rev-vdW-DF2 calculations in CP2K 2026.2 gave the Debye temperature and formation energy listed here for 9 crystals that contain nitrogen.

```
crystal           elastic Debye temperature (K)  formation energy (eV/atom)
ScN (rock salt)                           893.4                      −2.217
YSc2N3 (Immm)                             762.8                      −2.072
ZrN (rock salt)                           668.5                      −1.962
TiNbN2 (P4/mmm)                           747.5                      −1.582
TiMoN2 (P4/mmm)                           640.9                      −1.144
YAl2InN4 (P-42m)                          472.6                      −1.053
ScInN2 (P3m1)                             406.7                      −0.900
InBSbN (P3m1)                             335.0                       0.142
Au3N (ReO3 type)                          152.3                       0.886
```

Where the Debye temperature is higher, the formation energy is usually lower. TiNbN2 and ZrN are an exception. With 747.5 K against 668.5 K, TiNbN2 has the higher Debye temperature, yet its formation energy of −1.582 eV/atom is higher than the −1.962 eV/atom of ZrN. Of all entries, ScN has the highest Debye temperature (893.4 K) and Au3N the lowest Debye temperature (152.3 K). Of the crystals, 3 contain indium. Their mean Debye temperature is 404.8 K, against 644.2 K for the others.